The table below lists the volume per atom and formation energy of 13 crystals that contain germanium, all of which were calculated with optB88-vdW in CP2K.

| crystal | volume per atom (Å³) | formation energy (eV/atom) |
|---|---|---|
| Na6GeTe (P-6m2) | 29.29 | −0.40 |
| Au2GeS3 (Cc) | 22.83 | −0.15 |
| SrAg2Ge2 (I4/mmm) | 22.58 | −0.32 |
| SrZn2Ge2 (I4/mmm) | 21.56 | −0.37 |
| GeSn6C5 (P3m1) | 18.60 | 0.88 |
| TiPtGe (half-Heusler) | 18.05 | −0.85 |
| NbGe2 (P6_222) | 17.01 | −0.23 |
| Ta2NbGe6 (C222) | 16.87 | −0.14 |
| PdIrGe2 (Pmc2_1) | 16.71 | −0.29 |
| IrGe (Pnma) | 16.49 | −0.17 |
| Ti8Si5Ge3 (C2/m) | 15.62 | −0.41 |
| ZnIn4GeN6 (Cm) | 14.73 | −0.11 |
| TiSiGeN4 (Cm) | 10.08 | −0.84 |

Of all the crystals listed, Na6GeTe shows the largest volume per atom (29.29 Å³) and TiSiGeN4 the smallest (10.08 Å³). Across this table, the formation energy and the volume per atom show no clear relation to each other.